## Table of elastic constant C12, maximum zone-centre phonon frequency without LO shift, elastic constant C44 and elastic constant C13 for crystals that contain thorium

Calculations with MACE-MPA-0 in MACE supplied the elastic constant C12, maximum zone-centre phonon frequency without LO shift, elastic constant C44 and elastic constant C13 of the 16 crystals that contain thorium shown in the table.

| crystal | structure | C12 (GPa) | max. phonon at Γ, no LO shift (cm⁻¹) | C44 (GPa) | C13 (GPa) |
|---|---|---|---|---|---|
| ThCu2 | P6/mmm | 84.7 | 176.62 | 31.3 | 78.58 |
| ThCdIr | P-62m | 97.3 | 164.63 | 41.9 | 101.28 |
| Th2Au3Pt | P-6m2 | 159.5 | 138.56 | 12.1 | 80.47 |
| ThGaSi | I-4m2 | 94.1 | 395.71 | 66.9 | 69.26 |
| Th2SbIO2 | P4mm | 86.1 | 339.48 | 72.6 | 92.69 |
| ThInIr | P-62m | 93.6 | 169.58 | 52.4 | 107.50 |
| ThB2C | R-3m | 118.8 | 1302.09 | 62.5 | 121.86 |
| ThCo2As2 | P4/nmm | 91.3 | 253.50 | 73.6 | 119.46 |
| Th2Cu | I4/mcm | 65.6 | 146.14 | 27.6 | 49.25 |
| ThZnIr | P-62m | 80.2 | 156.41 | 44.3 | 103.51 |
| Th2Au3Pd | P-6m2 | 141.8 | 138.21 | 15.4 | 77.10 |
| Th2AlAu3 | P-6m2 | 107.1 | 222.92 | 34.0 | 75.75 |
| Th2InH4 | I4/mcm | 62.7 | 1218.78 | 54.8 | 64.81 |
| ThAl8Fe4 | I4/mmm | 26.7 | 332.89 | 59.0 | 56.63 |
| ThAl2 | P6/mmm | 53.1 | 382.28 | 78.8 | 65.15 |
| ThCo2Si2 | I4/mmm | 91.5 | 359.76 | 89.7 | 104.90 |

The elastic constant C44 and the maximum zone-centre phonon frequency without LO shift tend to rise together in this table. Take ThCo2As2 and Th2InH4. The elastic constant C44 of ThCo2As2 is higher, 73.6 GPa against 54.8 GPa, but its maximum zone-centre phonon frequency without LO shift, 253.50 cm⁻¹, is lower than that of Th2InH4, 1218.78 cm⁻¹. Another counterexample is ThCo2Si2, whose elastic constant C44 is higher than that of ThB2C (89.7 GPa against 62.5 GPa), while its maximum zone-centre phonon frequency without LO shift, at 359.76 cm⁻¹, is lower than the 1302.09 cm⁻¹ of ThB2C. The maximum zone-centre phonon frequency without LO shift is highest for ThB2C, with 1302.09 cm⁻¹, and lowest for Th2Au3Pd, with 138.21 cm⁻¹.